For 6 crystals of space group R-3m that contain nitrogen, I calculated densities of states near the Fermi level with PBE in CP2K, and the table collects them. The crystal structures had been relaxed with PBEsol before these calculations. Unlike the other columns, the mean atomic mass follows from the formula alone.

```
crystal  DOS within 0.2 eV of the Fermi level (states/eV per atom)  mean atomic mass (u)
ZrMoN2                                                       0.524                 53.80
Ti4CN3                                                       0.356                 30.69
Hf2CN                                                        0.216                 95.75
Zr4CN3                                                       0.296                 52.37
Hf4CN3                                                       0.264                 96.00
TiMoN2                                                       0.534                 42.96
```

The highest density of states near the Fermi level in the table belongs to TiMoN2 at 0.534 states/eV per atom, and the lowest to Hf2CN at 0.216 states/eV per atom. Crystals with a higher density of states near the Fermi level mostly have a lower mean atomic mass, though not in every case. An exception shows up with ZrMoN2, whose density of states near the Fermi level of 0.524 states/eV per atom is higher than that of Ti4CN3 (0.356 states/eV per atom). Its mean atomic mass, 53.80 u, is nonetheless higher than the 30.69 u of Ti4CN3. Each heavier member of the group gives a smaller value of density of states near the Fermi level: Ti4CN3 0.356 states/eV per atom, Zr4CN3 0.296 states/eV per atom, Hf4CN3 0.264 states/eV per atom.